## Numerical results for crystals that contain platinum: bulk modulus, formation energy, Young's modulus and Debye temperature

The following table holds the bulk modulus, formation energy, Young's modulus and Debye temperature of 16 crystals that contain platinum. The values come from calculations in SevenNet with SevenNet-l3i5.

```
crystal              bulk modulus (GPa)  formation energy (eV/atom)  Young's modulus (GPa)  elastic Debye temperature (K)
V6FePt (Pm-3)                    216.34                     -0.2945                  152.3                         356.55
Co2CuPt (P2/m)                   216.18                     -0.0110                  176.9                         329.17
MnCoNi3Pt3 (P-4m2)               211.85                     -0.1852                  224.6                         349.67
Fe3CoNi5Pt3 (Pmm2)               198.15                     -0.1367                  182.8                         339.56
Fe6Co2NiPt3 (Amm2)               194.78                     -0.1916                  166.4                         325.19
MnFeCoPt (Pmmm)                  193.04                     -0.1559                  196.7                         355.52
MnCoNiPt (Pmm2)                  191.96                     -0.0844                  222.9                         379.92
AuPt (R-3m)                      190.82                      0.0272                  111.6                         188.62
NiPt4W2Si5 (Pm)                  187.19                     -0.4380                  115.9                         249.33
Mn3Ni7PdPt (Pmmm)                180.75                     -0.1060                  181.8                         379.62
Al7Co3Ni2Pt2 (P2/m)              177.93                     -0.7484                  111.4                         319.15
Au3Pt (Cu3Au type)               170.87                      0.0405                   82.0                         161.72
LaZnPt4 (Cmmm)                   146.99                     -0.8161                  104.4                         204.13
LaZn2Pt3 (Cmmm)                  139.99                     -0.8149                  101.8                         216.19
ZnCoPdPt (Pmm2)                  138.19                     -0.2072                  105.2                         243.43
Pd3PtGe4 (Pm)                    114.77                     -0.4703                   66.9                         203.82
```

Across the table, the Young's modulus mostly increases with the bulk modulus. The tendency does not hold for V6FePt compared with MnCoNiPt. Although the bulk modulus of V6FePt is higher, at 216.34 GPa against 191.96 GPa, its Young's modulus of 152.3 GPa is lower than the 222.9 GPa of MnCoNiPt.

The calculations say nothing about whether every crystal here can be made. Some have so far existed only on paper.